For 10 crystals that contain tantalum, we calculated the densities of states near the Fermi level with PBEsol in Quantum ESPRESSO 7.5, and the results are collected below. Before these calculations, all structures had been relaxed using PBE. The column for mean atomic mass is derived from the formula alone and is not a calculated result.

```
crystal            DOS within 0.2 eV of the Fermi level (states/eV per atom)  mean atomic mass (u)
TaNb2 (Fmmm)                                                            1.46                   122
TaRu3C4 (Cmmm)                                                          0.65                    67
Ta2Nb3C2N3 (Amm2)                                                       0.49                    71
Ta2V3CN4 (P3m1)                                                         0.37                    58
Ta2N (P-31m)                                                            0.34                   125
TaSi2 (P6_222)                                                          0.34                    79
Ta2WSi4Ge2 (C2)                                                         0.31                    89
TaSi4C5 (P3m1)                                                          0.27                    35
Ta3CN2 (Amm2)                                                           0.22                    97
TaReSi4 (C2/m)                                                          0.20                    80
```

We see no consistent pattern between the density of states near the Fermi level and the mean atomic mass among these entries. In this set, TaReSi4 has the lowest density of states near the Fermi level, at 0.20 states/eV per atom, and TaNb2 the highest density of states near the Fermi level, at 1.46 states/eV per atom.